## Results for crystals that contain indium: longitudinal speed of sound, c-axis lattice thermal conductivity at 300 K and transverse speed of sound

For 13 crystals that contain indium, we calculated longitudinal speed of sound, c-axis lattice thermal conductivity at 300 K and transverse speed of sound with PET-MAD-S 1.6 as implemented in UPET, and the results are collected below.

| crystal | structure | longitudinal speed of sound (km/s) | c-axis lattice thermal conductivity at 300 K (W/(m K)) | transverse speed of sound (km/s) |
|---|---|---|---|---|
| In7Sb2As4P | R3m | 3.91 | 8.6 | 2.1 |
| Al2GaIn2Sb5 | R3m | 3.91 | 9.3 | 2.2 |
| GaInSbAs | P3m1 | 4.04 | 8.8 | 2.3 |
| InCuO2 | R-3m | 5.35 | 25.6 | 2.4 |
| GaIn2As2P | I-4m2 | 4.43 | 18.6 | 2.4 |
| AlIn4As2P3 | R3m | 4.70 | 15.6 | 2.5 |
| GaIn2P3 | I-4m2 | 5.09 | 35.0 | 2.9 |
| InSiP | R3m | 5.44 | 26.1 | 3.0 |
| ScInN2 | R3m | 6.22 | 43.0 | 3.1 |
| AlInP2 | P-4m2 | 5.73 | 25.3 | 3.2 |
| Al2GaIn2N5 | R3m | 7.14 | 26.9 | 3.9 |
| InBN2 | P-4m2 | 7.44 | 27.8 | 4.0 |
| ScAl2InN4 | I-4 | 7.89 | 31.6 | 4.2 |

On the whole, the c-axis lattice thermal conductivity at 300 K follows the longitudinal speed of sound: a crystal with a higher longitudinal speed of sound usually has a higher c-axis lattice thermal conductivity at 300 K. Look at AlInP2 and GaIn2P3 to see that the rule is not strict: AlInP2 has a higher longitudinal speed of sound (5.73 km/s against 5.09 km/s), but a lower c-axis lattice thermal conductivity at 300 K (25.3 W/(m K) against 35.0 W/(m K)). The 3 crystals that contain antimony have a mean c-axis lattice thermal conductivity at 300 K of 8.9 W/(m K), and the others one of 27.6 W/(m K).